# Calculated mean nearest-neighbour distance, density, formation energy and maximum zone-centre phonon frequency without LO shift of crystals of space group I4/mmm that contain sulfur

This table gives calculated values, not measured ones: the mean nearest-neighbour distance, density, formation energy and maximum zone-centre phonon frequency without LO shift of 13 crystals of space group I4/mmm that contain sulfur, obtained with MACE-MPA-0 in MACE 0.3.16.

\begin{tabular}{lrrrr}
\hline
crystal & mean nearest-neighbour distance (Å) & density (g/cm³) & formation energy (eV/atom) & max. phonon at Γ, no LO shift (cm⁻¹) \\
\hline
Mn4CdP4S & 2.376 & 4.541 & -0.0437 & 368.72 \\
Ge3Te2S & 2.804 & 5.635 & -0.0910 & 159.48 \\
In3Te2S & 2.929 & 6.022 & -0.3225 & 167.98 \\
Nb2S5 & 2.352 & 2.327 & -0.4075 & 441.73 \\
Sn4PbS5 & 2.890 & 5.475 & -0.4288 & 241.58 \\
LaCu2PS2 & 2.533 & 4.369 & -0.4857 & 242.98 \\
Ta2S5 & 2.330 & 3.584 & -0.5112 & 501.23 \\
ScCu2PS2 & 2.417 & 4.028 & -0.5138 & 323.63 \\
YCu2PS2 & 2.485 & 4.133 & -0.5223 & 286.43 \\
Pb5Se3S2 & 3.020 & 7.633 & -0.5586 & 220.57 \\
NaAgS & 2.497 & 3.196 & -0.6291 & 332.25 \\
Hf3Nb2S10 & 2.662 & 5.892 & -1.0081 & 274.04 \\
Zr3Hf2S10 & 2.700 & 5.173 & -1.2766 & 289.46 \\
\hline
\end{tabular}

Of all entries, Pb5Se3S2 reaches the highest density (7.633 g/cm³), while Nb2S5 shows the lowest (2.327 g/cm³). The table shows a tendency for the mean nearest-neighbour distance to increase along with the density. The tendency does not hold between Mn4CdP4S and NaAgS: the density is 4.541 g/cm³ for Mn4CdP4S and 3.196 g/cm³ for NaAgS, but the mean nearest-neighbour distance is 2.376 Å for Mn4CdP4S and 2.497 Å for NaAgS, so Mn4CdP4S has the smaller mean nearest-neighbour distance. In the series ScCu2PS2 4.028 g/cm³, YCu2PS2 4.133 g/cm³, LaCu2PS2 4.369 g/cm³, one element moves down its group from entry to entry, and the density increases every time.